Status of the Fermi velocity and net spin moment per atom calculations for crystals that contain selenium

In this round I calculated Fermi velocity and net spin moment per atom for 8 crystals that contain selenium using VASP 6.6.1 with PBE, and I list the values here. The starting point was a set of structures relaxed earlier with PBEsol.

```
crystal          mean Fermi velocity (×10⁵ m/s)  net moment per atom (μB)
MnFeSeS (R3m)                             3.159                     1.249
KVSe2 (R3m)                               0.933                     0.500
CrNiSe2 (P-3m1)                           3.342                     0.560
Mn2SeO (R-3m)                             3.682                     2.024
KTiSe2 (R3m)                              2.020                     0.236
Mn2SeS (P3m1)                             1.669                     2.470
Mn2SeS (P-6m2)                            2.991                     0.000
KTiSeO (Pmm2)                             1.885                     0.250
```

The Fermi velocity ranges from 0.933 ×10⁵ m/s for KVSe2 to 3.682 ×10⁵ m/s for Mn2SeO. Knowing the net spin moment per atom of a crystal here tells me little about its Fermi velocity. Averaged over the 3 crystals that contain potassium, the Fermi velocity is 1.613 ×10⁵ m/s. For the rest it is 2.969 ×10⁵ m/s.